### Results for crystals of four elements: transverse speed of sound and minimum optical phonon frequency

Calculations with PET-MAD-S 1.6, run in UPET, provide the transverse speed of sound and minimum optical phonon frequency of the 13 crystals of four elements below.

```
crystal             transverse speed of sound (km/s)  min. optical phonon at Γ (cm⁻¹)
TaAlCN (P3m1)                                    3.4                              175
Na2LiSc3S6 (P2/m)                                4.3                              119
TiTa2NbC4 (C2/m)                                 4.0                              105
Zn2BeSeS2 (Imm2)                                 3.2                               97
Nb3Al2WC2 (P3m1)                                 4.0                               76
YZnAgP2 (P3m1)                                   1.8                               75
AlGaTlP3 (Imm2)                                  2.9                               58
ScV2IN2 (P-6m2)                                  3.4                               54
Mg2Cd3Te3Se2 (Cm)                                1.7                               32
CdHg2Te2Se (P3m1)                                1.2                               15
CaMoGeO6 (P312)                                  3.3                              −27
Ga6SbPS4 (C2/m)                                  1.7                              −37
Cs2CdPbCl6 (Fm-3m)                               1.7                              −48
```

No crystal here exceeds TaAlCN in minimum optical phonon frequency (175 cm⁻¹), and none falls below Cs2CdPbCl6 (−48 cm⁻¹). Crystals with a higher minimum optical phonon frequency tend to have a higher transverse speed of sound as well, though not in every case. Compared with CaMoGeO6, YZnAgP2 has a higher minimum optical phonon frequency (75 cm⁻¹ against −27 cm⁻¹) and still a transverse speed of sound that is lower (1.8 km/s against 3.3 km/s). The tendency fails for Zn2BeSeS2 and ScV2IN2 too. Here Zn2BeSeS2 has the higher minimum optical phonon frequency, 97 cm⁻¹ against 54 cm⁻¹, but its transverse speed of sound (3.2 km/s) is lower than that of ScV2IN2 (3.4 km/s). The minimum optical phonon frequency hardly differs between Nb3Al2WC2 and YZnAgP2, at 76 cm⁻¹ and 75 cm⁻¹, while the transverse speed of sound differs clearly, at 4.0 km/s and 1.8 km/s. The mean minimum optical phonon frequency is 119 cm⁻¹ for the 3 crystals that contain carbon and 34 cm⁻¹ for all other entries. The table lists imaginary frequencies as negative numbers. Any such entry means that the structure is unstable in this form.